# Computed density of states near the Fermi level, elastic constant C44, mean nearest-neighbour distance and maximum zone-centre phonon frequency without LO shift of crystals that contain lithium

We calculated the density of states near the Fermi level, elastic constant C44, mean nearest-neighbour distance and maximum zone-centre phonon frequency without LO shift of 16 crystals that contain lithium with PBEsol in VASP 6.6.1, and the table collects the results.

| crystal | DOS within 0.2 eV of the Fermi level (states/eV per atom) | C44 (GPa) | mean nearest-neighbour distance (Å) | max. phonon at Γ, no LO shift (cm⁻¹) |
|---|---|---|---|---|
| LiNi2Si (Heusler) | 0.569 | 125.47 | 2.37 | 519.0 |
| LiIn2Ru (Heusler) | 0.493 | 77.42 | 2.78 | 346.8 |
| LiPt5 (P6/mmm) | 0.683 | 71.60 | 2.69 | 253.1 |
| LiGa2Pd (Heusler) | 0.225 | 70.95 | 2.63 | 357.6 |
| Li2GaPt (F-43m) | 0.335 | 66.94 | 2.59 | 433.0 |
| LiAlAu2 (Heusler) | 0.247 | 66.36 | 2.69 | 380.9 |
| Li2AgGe (F-43m) | 0.266 | 61.03 | 2.68 | 376.7 |
| LiZnPtSn (F-43m) | 0.262 | 60.26 | 2.73 | 329.3 |
| Li2GaPd (F-43m) | 0.359 | 57.36 | 2.60 | 425.4 |
| LiGaCdPt (F-43m) | 0.291 | 49.23 | 2.72 | 334.2 |
| LiAu (CsCl type) | 0.253 | 47.36 | 2.65 | 355.6 |
| Li2InCu (Heusler) | 0.305 | 46.34 | 2.68 | 397.9 |
| LiMgAuSn (F-43m) | 0.175 | 43.89 | 2.86 | 302.8 |
| LiGa2Au (Heusler) | 0.268 | 38.19 | 2.72 | 290.9 |
| Li2CuAs (P6_3/mmc) | 0.084 | 27.05 | 2.49 | 429.3 |
| Li3In2 (R-3m) | 0.208 | 20.31 | 2.82 | 361.1 |

The maximum zone-centre phonon frequency without LO shift ranges from 253.1 cm⁻¹ for LiPt5 to 519.0 cm⁻¹ for LiNi2Si. Comparing any two crystals, the one with the higher maximum zone-centre phonon frequency without LO shift usually has the smaller mean nearest-neighbour distance. Li3In2 and LiPt5 go against this tendency: Li3In2 has the higher maximum zone-centre phonon frequency without LO shift (361.1 cm⁻¹ against 253.1 cm⁻¹), yet its mean nearest-neighbour distance, 2.82 Å, is larger than that of LiPt5, 2.69 Å. Calculations of this kind do not show whether all of these crystals can be made. Some of them exist only on paper.